Films with (11-20) faces: ionisation energy, electron affinity and band gap

Below are ionisation energy, electron affinity and band gap for 9 films with (11-20) faces. They come from calculations with HSE06@PBE, carried out in GPAW. Structural relaxation was done beforehand with PBE.

```
crystal,crystal structure,film,ionisation energy (eV),electron affinity (eV),band gap (eV)
Zn2SeS(11-20),P3m1,5.9 Å,6.80,3.34,3.5
K2NaCl3(11-20),P-3m1,8.6 Å,7.02,1.39,5.6
KBrO3(11-20),R3m,12.1 Å,7.58,1.93,5.7
GaAs(11-20),wurtzite,6.1 Å,5.69,4.20,1.5
MgGeN2(11-20),P3m1,4.9 Å,6.08,4.23,1.9
AlAgO2(11-20),R-3m,4.4 Å,6.39,3.61,2.8
LuF3(11-20),P-3m1,3.9 Å,11.76,1.81,9.9
MgCdSeS(11-20),P3m1,8.4 Å,6.66,3.72,2.9
BeCdHgTe3(11-20),P3m1,8.9 Å,5.61,3.74,1.9
```

Crystals with a larger band gap tend to have a higher ionisation energy as well, though not in every case. The tendency does not hold for BeCdHgTe3(11-20) and GaAs(11-20). Although BeCdHgTe3(11-20) has the larger band gap, 1.9 eV compared with 1.5 eV, its ionisation energy of 5.61 eV is lower than the 5.69 eV of GaAs(11-20). Of all entries, LuF3(11-20) shows the largest band gap (9.9 eV) and GaAs(11-20) the smallest (1.5 eV).